The table below lists the distance to the site's neighbours, change in volume per atom and maximum atomic spin moment of 6 point defects in crystals that contain zirconium, calculated with PBEsol in VASP.

| crystal | crystal structure | defect | mean distance to neighbours (Å) | change in volume (%) | max. spin moment of an atom (μB) |
|---|---|---|---|---|---|
| ZrHfTiN3 | P3m1 | Cr-doped, cell of 24 atoms | 2.138 | -0.8 | 0.00 |
| ZrHfO4 | P-4m2 | 25% Y | 2.289 | 2.5 | 0.07 |
| Zr3HfO8 | Amm2 | 6.25% N | 2.454 | 0.7 | 0.42 |
| Zr2N2O | Immm | 25% V, +3% biaxial strain in the (100) plane | 1.992 | -4.9 | 0.90 |
| ZrHf3O8 | Amm2 | V-doped, cell of 24 atoms | 1.852 | -1.6 | 0.94 |
| ZrO2 | P4_2/nmc | Mo-doped, cell of 24 atoms | 1.979 | -1.8 | 1.60 |

The change in volume per atom ranges from -4.9 % for Zr2N2O with 25% V up to 2.5 % for ZrHfO4 with 25% Y. In most cases a crystal with a larger distance to the site's neighbours than another also has a larger change in volume per atom. V-doped ZrHf3O8 and Zr2N2O with 25% V break the rule: Zr2N2O with 25% V has a larger distance to the site's neighbours (1.992 Å against 1.852 Å) and still a smaller change in volume per atom (-4.9 % against -1.6 %). With 1.992 Å and 1.979 Å, Zr2N2O with 25% V and Mo-doped ZrO2 are close in distance to the site's neighbours, yet their change in volume per atom is quite different, -4.9 % and -1.8 %.